Calculations with PET-MAD-S 1.6 in UPET gave the elastic constant C44, density and elastic constant C12 of 11 crystals with the fcc structure. The table below shows the results.

| crystal | C44 (GPa) | density (g/cm³) | C12 (GPa) |
|---|---|---|---|
| In | 2.97 | 7.336 | 40.32 |
| Sb | 4.57 | 7.457 | 62.15 |
| Mg | 28.18 | 1.762 | 33.70 |
| Pt | 36.50 | 21.015 | 201.08 |
| Ag | 43.40 | 10.257 | 72.35 |
| Zr | 44.77 | 6.412 | 71.00 |
| Th | 45.25 | 12.551 | 77.59 |
| Pd | 64.26 | 11.868 | 161.74 |
| Cu | 66.26 | 9.206 | 115.81 |
| Rh | 176.65 | 12.426 | 163.31 |
| Ir | 206.35 | 22.329 | 173.08 |

The elastic constant C12 and the density tend to rise together. A higher elastic constant C12 usually goes with a higher density. Pd and Th are an exception. Pd has the higher elastic constant C12 (161.74 GPa against 77.59 GPa). Yet its density is lower, at 11.868 g/cm³ against 12.551 g/cm³. Ir has the highest density in the table (22.329 g/cm³). The lowest belongs to Mg (1.762 g/cm³).